Using Quantum ESPRESSO 7.5 at the PBE+D3(BJ) level, we obtain the ionisation energy, minimum direct gap and electron affinity for 6 films with (100) faces that contain oxygen. The table below summarizes them. Before these calculations, we relax the crystal structures with PBEsol.

| crystal | crystal structure | film | ionisation energy (eV) | minimum direct gap (eV) | electron affinity (eV) |
|---|---|---|---|---|---|
| Ba2CaB2O6(100) | C2/m | 12.6 Å | 4.0 | 2.96 | 1.05 |
| MgSiO3(100) | C2/m | 18.5 Å | 7.7 | 4.74 | 3.11 |
| BaSrO4(100) | Pmn2_1 | 10.1 Å | 3.4 | 2.39 | 1.00 |
| GeO2(100) | rutile | 4.4 Å | 8.6 | 2.85 | 5.87 |
| CaLi2GeO4(100) | I-42m | 12.8 Å | 7.0 | 3.61 | 3.41 |
| SiGeO4(100) | P2_1 | 4.4 Å | 8.3 | 4.36 | 4.08 |

The ionisation energy and the electron affinity largely move together: where the ionisation energy is higher, the electron affinity is usually larger too. Compare MgSiO3(100) with CaLi2GeO4(100). The ionisation energy of MgSiO3(100) is higher (7.7 eV against 7.0 eV), while its electron affinity is smaller (3.11 eV against 3.41 eV). The ionisation energy spans a range from 3.4 eV for BaSrO4(100) to 8.6 eV for GeO2(100).